Data for crystals that contain tellurium: calculated band gaps

This table collects calculated band gaps for 10 crystals that contain tellurium. The method throughout is DD-RSH-CAM, and the program is VASP. All structures were first relaxed with HSE06. Only then were the listed properties calculated, with a different method. The mean atomic mass is not a result of the calculations. It follows directly from the chemical formula.

```
crystal     structure  band gap (eV)  mean atomic mass (u)
SrMnTeO6         P312          5.079                 40.68
TeO2         P4_12_12          4.763                 53.20
MgTe         wurtzite          3.673                 75.95
MgCdTe2         P-4m2          2.648                 97.98
Mg2Cd3Te5       I-4m2          2.613                102.38
ZnTe         wurtzite          2.506                 96.49
Zn2TeSe         P-4m2          2.377                 84.33
LaAuTe2          Pnnm          2.155                147.77
NbAg3Te3Se       Ima2          2.105                109.79
AlGaCu2Te4        I-4          1.831                 91.77
```

Broadly, the mean atomic mass moves against the band gap: a larger band gap mostly goes with a lower mean atomic mass. MgCdTe2 and Zn2TeSe show an exception. The band gap is larger for MgCdTe2 (2.648 eV, against 2.377 eV for Zn2TeSe), yet the mean atomic mass of MgCdTe2 is higher: 97.98 u against 84.33 u. Of the crystals listed, SrMnTeO6 has the largest band gap, at 5.079 eV, and AlGaCu2Te4 has the smallest band gap, at 1.831 eV.